Calculated values (SevenNet-l3i5, SevenNet) of the maximum zone-centre phonon frequency without LO shift and minimum optical phonon frequency for 13 crystals that contain indium follow. Unlike the other columns, the mean atomic mass needs no calculation beyond the formula.

```
crystal       structure  mean atomic mass (u)  max. phonon at Γ, no LO shift (cm⁻¹)  min. optical phonon at Γ (cm⁻¹)
YIn3         Cu3Au type                 108.3                                 99.06                            59.61
GaInTe2          P4/mmm                 109.9                                117.75                            31.14
GaInSb2            C222                 107.0                                125.68                            30.03
Na2InPb           F-43m                  92.0                                132.03                            54.04
InAuPdSn           P3m1                 134.2                                156.75                            64.91
InPd2Ge            C222                 100.1                                194.94                           −53.35
In2O              Pn-3m                  81.9                                234.08                          −101.36
YScIn2N4         I4/mmm                  52.4                                468.34                           122.21
ScGaInN3           I4mm                  45.3                                601.72                          −146.45
ScIn3O6              Cm                  48.5                                615.96                            36.84
MgAlInO4            R3m                  32.9                                670.48                           115.42
AlInHgSe2O2          C2                  76.0                                734.91                           −29.30
InB3N4             P3m1                  25.4                               1299.73                            99.24
```

Minimum optical phonon frequency ranges from −146.45 cm⁻¹ for ScGaInN3 to 122.21 cm⁻¹ for YScIn2N4. Minimum optical phonon frequency does not follow mean atomic mass in any clear way across these crystals. The table reports imaginary phonon frequencies as negative values. If one occurs, the structure is not stable in the form considered.